# Computed outward shift of the neighbours and maximum shift of a host atom of point defects in crystals that contain silicon

Listed below are 13 point defects in crystals that contain silicon. For each, the outward shift of the neighbours and maximum shift of a host atom were calculated with MACE-MPA-0+D3(BJ), using MACE 0.3.16.

```
crystal    crystal structure                                                                                defect  mean outward shift of neighbours (Å)  max. shift of a host atom (Å)
LuScSi2O7                 C2                                             O vacancy (site 3 of 4), cell of 32 atoms                                 -0.36                           0.38
Y2SiGeO7                  Cm                                             O vacancy (site 4 of 5), cell of 32 atoms                                 -0.33                           0.33
Si2CO6                    C2                                             O vacancy (site 3 of 3), cell of 35 atoms                                 -0.25                           0.50
SiO2                      C2                                             O vacancy (site 2 of 5), cell of 35 atoms                                 -0.23                           0.24
HfPtSi          half-Heusler                                                          Pt vacancy, cell of 23 atoms                                 -0.15                           0.30
SiGeN2O                   Cc                                                   Si-on-Ge antisite, cell of 30 atoms                                 -0.10                           0.19
Si5GeN8                   Pm                                             N vacancy (site 1 of 8), cell of 27 atoms                                 -0.09                           0.32
ZrHfSi2O8              I-4m2                                            Si vacancy (site 2 of 2), cell of 35 atoms                                  0.03                           0.07
Mg4SiGeO8               P3m1                                     Si-on-Mg antisite (site 1 of 2), cell of 28 atoms                                  0.05                           0.20
Si3GeO8                 Cmmm                                            Si vacancy (site 2 of 2), cell of 23 atoms                                  0.09                           0.11
CaTiSiO5                C2/c                                                   Ti-on-Si antisite, cell of 32 atoms                                  0.16                           0.18
SiC                   P6_3mc  Si vacancy (site 1 of 2), +1.2% biaxial strain in the (0001) plane, cell of 31 atoms                                  0.16                           0.16
Mg2SiO4               spinel                                                          Si vacancy, cell of 55 atoms                                  0.20                           0.20
```

The largest outward shift of the neighbours in the table belongs to the Si vacancy in Mg2SiO4, at 0.20 Å. The smallest belongs to the O vacancy in LuScSi2O7, at -0.36 Å. As a rule, a larger outward shift of the neighbours comes with a smaller maximum shift of a host atom. The trend is clear but not strict. The Si vacancy in Mg2SiO4 and the Si vacancy in ZrHfSi2O8 go against this tendency. The Si vacancy in Mg2SiO4 has the larger outward shift of the neighbours of the two (0.20 Å against 0.03 Å). Yet its maximum shift of a host atom is larger (0.20 Å against 0.07 Å).